Calculations with SCAN in VASP 6.6.1 gave the electron affinity, ionisation energy and band gap of the 8 films with (0001) faces in this table. Structures: relaxed with PBEsol before the calculations reported here.

| crystal | crystal structure | film | electron affinity (eV) | ionisation energy (eV) | band gap (eV) |
|---|---|---|---|---|---|
| Li3Bi(0001) | P6_3/mmc | 4.2 Å | 1.909 | 3.00 | 1.09 |
| CaMg2Bi2(0001) | P-3m1 | 22.8 Å | 3.014 | 3.82 | 0.81 |
| Si3N4(0001) | P6_3/m | 5.8 Å | 3.799 | 6.45 | 2.65 |
| Ge3N4(0001) | P6_3/m | 6.2 Å | 5.016 | 6.49 | 1.48 |
| MgSnO3(0001) | R-3 | 18.8 Å | 3.035 | 6.50 | 3.47 |
| Al3GaO6(0001) | – | 9 Å, Ga at the surface | 2.158 | 6.67 | 4.51 |
| Al2O3(0001) | – | 9 Å, Al at the surface | 1.405 | 7.00 | 5.60 |
| SnO2(0001) | P3_221 | 6.3 Å | 6.390 | 8.18 | 1.79 |

Crystals with a larger band gap mostly have a higher ionisation energy. The tendency does not hold for MgSnO3(0001) against SnO2(0001). With a band gap of 3.47 eV against 1.79 eV, MgSnO3(0001) still has an ionisation energy of 6.50 eV, which is lower than the 8.18 eV of SnO2(0001). The ionisation energy ranges from 3.00 eV for Li3Bi(0001) to 8.18 eV for SnO2(0001).